## Longitudinal speed of sound, Debye temperature and band gap of crystals of four elements

I ran PBE calculations in the unnamed code for 10 crystals of four elements, and the table collects the resulting longitudinal speed of sound, Debye temperature and band gap. It is worth remembering that a calculation of this type cannot say whether a crystal can be made. Some of the ones listed here exist only on paper.

| crystal | longitudinal speed of sound (km/s) | elastic Debye temperature (K) | band gap (eV) |
|---|---|---|---|
| La2NiSnO6 (P2_1/c) | 5.582 | 402.88 | 1.167 |
| Si2GeSnO8 (C2) | 3.823 | 341.09 | 3.339 |
| B4SbAs2P (Pmm2) | 7.547 | 654.25 | 0.682 |
| Ti4Co4SbAs3 (P-43m) | 6.197 | 464.67 | 1.202 |
| MgPb2TeSe2 (Immm) | 3.248 | 186.32 | 0.299 |
| CrAl3Cd2S8 (R-3m) | 5.842 | 375.04 | 1.447 |
| AlInBiP (R3m) | 3.828 | 227.29 | 0.000 |
| Ga2InSbAs2 (P3m1) | 4.079 | 252.80 | 0.000 |
| Ba2SbPO6 (Fm-3m) | 5.931 | 449.38 | 1.857 |
| K2TaBiO6 (P4/mmm) | 5.950 | 502.47 | 0.000 |

In this table there is no clear relation between the band gap and the Debye temperature. The mean band gap is 1.591 eV for the 4 crystals that contain oxygen and 0.605 eV for all the others.